**Calculated bulk modulus, maximum zone-centre phonon frequency without LO shift, Poisson's ratio and transverse speed of sound of elemental crystals**

This page collects calculated bulk modulus, maximum zone-centre phonon frequency without LO shift, Poisson's ratio and transverse speed of sound for 8 elemental crystals. The calculations used PBEsol as implemented in CP2K 2026.2.

| crystal | structure | bulk modulus (GPa) | max. phonon at Γ, no LO shift (cm⁻¹) | Poisson's ratio | transverse speed of sound (km/s) |
|---|---|---|---|---|---|
| C | diamond | 441 | 1311.1 | 0.07 | 12.202 |
| Si | diamond | 91 | 513.9 | 0.22 | 5.158 |
| Ru | hcp | 349 | 268.5 | 0.24 | 4.161 |
| Sc | hcp | 57 | 232.3 | 0.25 | 3.270 |
| Re | hcp | 395 | 118.8 | 0.29 | 2.988 |
| Ge | diamond | 63 | 273.7 | 0.23 | 2.880 |
| Zr | hcp | 100 | 164.8 | 0.37 | 2.037 |
| Sn | diamond | 36 | 177.1 | 0.27 | 1.896 |

The maximum zone-centre phonon frequency without LO shift mostly runs against the Poisson's ratio. A crystal whose Poisson's ratio is higher usually has a lower maximum zone-centre phonon frequency without LO shift. Zr and Re break the pattern. Zr has the higher Poisson's ratio, 0.37 to 0.29, but its maximum zone-centre phonon frequency without LO shift is higher, 164.8 cm⁻¹ to 118.8 cm⁻¹. The mean maximum zone-centre phonon frequency without LO shift is 568.9 cm⁻¹ for the 4 crystals that have the diamond structure and 196.1 cm⁻¹ for all others. C has the highest maximum zone-centre phonon frequency without LO shift, at 1311.1 cm⁻¹. Re has the lowest, at 118.8 cm⁻¹.